r2SCAN calculations in the unnamed plane-wave code gave the net spin moment per atom, lattice parameter a and band gap listed here for 10 crystals of space group Pm.

```
crystal         net moment per atom (μB)   a (Å)  band gap (eV)
Mn2FeCo2Ni7                          1.5  5.0150           0.00
Gd3YSc4O12                           1.1  5.4646           4.51
Li4Mn3FeAs4O16                       0.7  4.8975           0.74
Cr2Pd3Pt5                            0.6  6.1701           0.00
GdY3Sc4O12                           0.3  5.4352           4.73
GdY3Ga4O12                           0.3  5.2721           4.76
GdLu4Y3O12                           0.3  5.5900           4.33
HfTi2RuO8                            0.2  4.6317           0.25
HfVW2Si4                             0.1  5.9943           0.00
Al8FeRuOs2                           0.1  5.0488           0.00
```

The band gap and the net spin moment per atom did not follow each other in any clear way here.